Formation energy, net spin moment per atom outside the frozen 4f shells and volume per atom of crystals of space group Immm

Here we look at 10 crystals of space group Immm. Their formation energy, net spin moment per atom outside the frozen 4f shells and volume per atom were calculated in VASP 6.6.1 with PBE, and the table below shows the results. PBE usually gives volumes slightly larger than measured ones, and so densities that are slightly too low.

| crystal | formation energy (eV/atom) | net moment per atom, without frozen 4f (μB) | volume per atom (Å³) |
|---|---|---|---|
| Tm6Co2Sn | -0.36 | 0.000 | 24.0 |
| Tb2Tm4GaNi2 | -0.38 | 0.000 | 23.9 |
| PrTmFe2Si4 | -0.58 | 0.000 | 16.9 |
| HoNi10Mo2 | -0.15 | 0.001 | 12.7 |
| Sm9Co5Si8 | -0.63 | 0.007 | 19.8 |
| Dy12Mn2Co3Pb | -0.15 | 0.092 | 24.6 |
| PrGa6Co6 | -0.28 | 0.256 | 14.1 |
| SmGa6Fe6 | -0.30 | 0.855 | 14.4 |
| ErFe10Mo2 | -0.02 | 1.397 | 13.2 |
| TbFe10Re2 | -0.04 | 1.463 | 13.1 |

The formation energy is highest for ErFe10Mo2, at -0.02 eV/atom, and lowest for Sm9Co5Si8, at -0.63 eV/atom. On the whole, the net spin moment per atom outside the frozen 4f shells rises along with the formation energy: where the formation energy is higher, the net spin moment per atom outside the frozen 4f shells is usually larger too. Not every pair follows the trend. Compare Tm6Co2Sn and Sm9Co5Si8: the formation energy is -0.36 eV/atom for Tm6Co2Sn and -0.63 eV/atom for Sm9Co5Si8, while the net spin moment per atom outside the frozen 4f shells is 0.000 μB and 0.007 μB, so here the net spin moment per atom outside the frozen 4f shells is smaller for the crystal whose formation energy is higher. Another counterexample is found in HoNi10Mo2 and SmGa6Fe6, since HoNi10Mo2 has the higher formation energy of the two (-0.15 eV/atom, compared with -0.30 eV/atom for SmGa6Fe6) and yet its net spin moment per atom outside the frozen 4f shells, 0.001 μB, is smaller than the 0.855 μB of SmGa6Fe6. A mean formation energy of -0.44 eV/atom is found for the 3 crystals that contain thulium, against -0.22 eV/atom for all the others.